I used CP2K 2026.2 with LDA to calculate the formation energy and volume per atom of the 12 crystals of space group Cmm2 in this table. The mean atomic mass needs no calculation beyond the formula itself.

| crystal | formation energy (eV/atom) | volume per atom (Å³) | mean atomic mass (u) |
|---|---|---|---|
| AlIn3As2P2 | -0.29 | 24.801 | 72.90 |
| CdSn5Se6 | -0.24 | 25.765 | 98.32 |
| Si5Sn2C | 0.36 | 19.563 | 48.73 |
| AlGaIn2As2P2 | -0.32 | 23.479 | 67.27 |
| Si5Sn2Pb | 0.19 | 24.346 | 73.13 |
| Si2Ge3Sn2C | 0.28 | 20.456 | 65.44 |
| Ga2In2Sb3P | -0.12 | 28.398 | 95.67 |
| GaB3Sb2P2 | 0.17 | 16.277 | 50.95 |
| MgSn5Se6 | -0.33 | 25.802 | 90.97 |
| Al2Ga2SbAs3 | -0.32 | 23.668 | 67.49 |
| Ge2Sn3C3 | 0.76 | 17.674 | 67.18 |
| Si2Ge3Pb2C | 0.42 | 21.346 | 87.56 |

On the whole, the volume per atom is larger where the mean atomic mass is higher. I note Si2Ge3Pb2C against AlIn3As2P2 as an exception: the mean atomic mass is 87.56 u vs. 72.90 u, so the mean atomic mass of Si2Ge3Pb2C is higher, while its volume per atom, 21.346 Å³, is smaller than the 24.801 Å³ I get for AlIn3As2P2. For AlGaIn2As2P2 I get a mean atomic mass of 67.27 u and for Ge2Sn3C3 one of 67.18 u, so nearly the same. Their volumes per atom, 23.479 Å³ and 17.674 Å³, are clearly apart.

LDA usually gives volumes slightly smaller than measured, so the densities here are likely slightly too high. Calculations of this kind leave open whether all these crystals can be made. Some of them exist only on paper.